Films with (110) faces that contain oxygen: mean nearest-neighbour distance and band gap

All values in the table below are results of calculations with r2SCAN in VASP 6.6.1. They give the mean nearest-neighbour distance and band gap of 13 films with (110) faces that contain oxygen.

```
crystal       crystal structure    film  mean nearest-neighbour distance (Å)  band gap (eV)
NbO(110)                  Pm-3m   9.9 Å                               2.0205          0.000
TaO2(110)              I4_1/amd   7.1 Å                               1.9167          0.000
CdO(110)              rock salt   9.9 Å                               2.2916          0.000
Zn2CdO3(110)             I4/mmm   9.0 Å                               2.1206          0.809
LiInO2(110)            I4_1/amd   7.7 Å                               2.0373          1.829
TiO2(110)                rutile  13.0 Å                               1.8719          2.465
BiVO4(110)             I4_1/amd  10.3 Å                               1.8065          2.781
Nb2O5(110)                 C2/m   7.3 Å                               1.8324          3.123
PaYO4(110)             I4_1/amd   3.8 Å                               2.1511          3.414
MgO(110)            zinc blende  11.4 Å                               1.9343          3.527
SiGeO4(110)              I4_1md   4.3 Å                               1.7347          3.875
ScAsO4(110)            I4_1/amd   7.1 Å                               1.7705          3.981
HfSiO4(110)            I4_1/amd   7.0 Å                               1.7147          4.885
```

The largest mean nearest-neighbour distance in the table belongs to CdO(110), with 2.2916 Å, and the smallest to HfSiO4(110), with 1.7147 Å. Crystals with a larger band gap tend to have a smaller mean nearest-neighbour distance. An exception is PaYO4(110) compared with TaO2(110). Although PaYO4(110) has the larger band gap, 3.414 eV against 0.000 eV, its mean nearest-neighbour distance of 2.1511 Å is larger than the 1.9167 Å of TaO2(110).